The table lists the change in volume per atom and distance to the site's neighbours of 12 point defects in crystals that contain aluminium, calculated with EAM in LAMMPS 22 Jul 2025.

| crystal | crystal structure | defect | change in volume (%) | mean distance to neighbours (Å) |
|---|---|---|---|---|
| Al3Pt2 | P-3m1 | Ni-doped, cell of 30 atoms | −0.8 | 2.647 |
| Al2CuAg | P4mm | Au-doped, cell of 32 atoms | 0.0 | 2.807 |
| Al | fcc | Ag-doped, cell of 36 atoms | 0.1 | 2.873 |
| AlFe3 | Fm-3m | Cu-doped, cell of 32 atoms | 0.3 | 2.554 |
| AlPtMo6 | Pm-3 | Au-doped, cell of 32 atoms | 0.5 | 2.843 |
| Al2Pt | I4/mmm | Pd-doped, +1% biaxial strain in the (001) plane, cell of 24 atoms | 0.5 | 2.576 |
| AlNi | R-3m | 6.25% Co | 0.7 | 2.607 |
| Al5Cu3 | Pm | 8.33% Ag | 0.9 | 2.811 |
| Al4CuPt | P4/mmm | Ag-doped, cell of 24 atoms | 2.1 | 2.642 |
| Al4NiPt | I422 | 25% Ag | 3.3 | 2.750 |
| AlNiCu2 | P2/m | 25% Au, +3.6% biaxial strain in the (010) plane | 4.0 | 2.667 |
| Al5Cu | P-3m1 | Pb-doped, cell of 24 atoms | 4.2 | 2.916 |

Sorting by the change in volume per atom leaves the distance to the site's neighbours without any clear pattern. Ni-doped Al3Pt2 shows the smallest change in volume per atom, −0.8 %, and Pb-doped Al5Cu the largest, 4.2 %. The mean change in volume per atom is 2.7 % for the 3 crystals that contain nickel and 0.9 % for all others.